Here you will find 13 point defects in crystals that contain manganese together with their gap between filled and empty levels and maximum atomic spin moment. Every value comes from an r2SCAN calculation run in the unnamed code. The geometries going into these calculations come from a prior relaxation with PBE.

```
crystal,crystal structure,defect,gap between filled and empty levels (eV),max. spin moment of an atom (μB)
Li2Mn3CdO8,R-3m,"Mg-doped, cell of 28 atoms",0.0,2.729
SrMn2O4,I4_1/a,"Sr vacancy, cell of 27 atoms",1.0,3.095
MnO2,P4_2nm,"P-doped, cell of 36 atoms",0.0,3.135
MnAlO3,P-1,"Al vacancy, cell of 29 atoms",0.5,3.167
NaMnO2,P2/c,"Mn vacancy, cell of 31 atoms",0.0,3.199
Mn5O8,C2/m,"Mn interstitial, cell of 27 atoms",0.0,3.756
V2Mn2O7,C2/m,"O vacancy (2-fold site), cell of 32 atoms",0.1,3.901
MnZnO2,P1,"O vacancy (site 3 of 4), cell of 31 atoms",1.3,3.940
MnS,Cmc2_1,"Mn interstitial, cell of 33 atoms",0.4,4.088
MnO,R-3m,"Mn vacancy, +4.5% biaxial strain in the (0001) plane, cell of 31 atoms",0.6,4.125
TiMn2SnO6,R3,"Sc-doped, cell of 40 atoms",0.0,4.154
CaMnF4,I4/mcm,"In-doped, cell of 24 atoms",0.4,4.197
MnZn2Te3,Imm2,"Bi-doped, cell of 36 atoms",0.0,4.351
```

We see no clear connection between gap between filled and empty levels and maximum atomic spin moment across these crystals. The 10 crystals that contain oxygen have a mean maximum atomic spin moment of 3.520 μB. The others average 4.212 μB. Among the crystals in the table, Bi-doped MnZn2Te3 has the largest maximum atomic spin moment at 4.351 μB, and Mg-doped Li2Mn3CdO8 has the smallest at 2.729 μB.